**Effective electron mass and minimum direct gap for a set of crystals of four elements**

The following table summarises the effective electron mass and minimum direct gap of 7 crystals of four elements, each calculated with vdW-DF-C09 as implemented in SIESTA. We did not relax the structures again. They had already been relaxed with rev-vdW-DF2.

| crystal | electron mass (mₑ) | minimum direct gap (eV) |
|---|---|---|
| Ba2TaBiO6 (Pmm2) | 1.132 | 2.21 |
| Sr2TaBiO6 (Pmm2) | 2.268 | 2.13 |
| Ca2TaBiO6 (Pmm2) | 2.027 | 1.93 |
| TaSn2BiO6 (Pmm2) | 0.577 | 1.67 |
| W2Mo2TeSe7 (P3m1) | 0.815 | 0.84 |
| WMo3Te5Se3 (P3m1) | 0.696 | 0.55 |
| GeSnBi4Te8 (C2/m) | 0.118 | 0.43 |

- Looking down the table, one sees that the effective electron mass mostly follows the minimum direct gap: crystals with a larger minimum direct gap usually have a larger effective electron mass.
- Ba2TaBiO6 is an exception to this trend: its minimum direct gap is larger than that of Sr2TaBiO6 (2.21 eV against 2.13 eV), yet its effective electron mass is smaller (1.132 mₑ against 2.268 mₑ).
- The mean minimum direct gap is 0.61 eV for the 3 crystals that contain tellurium and 1.98 eV for all other entries.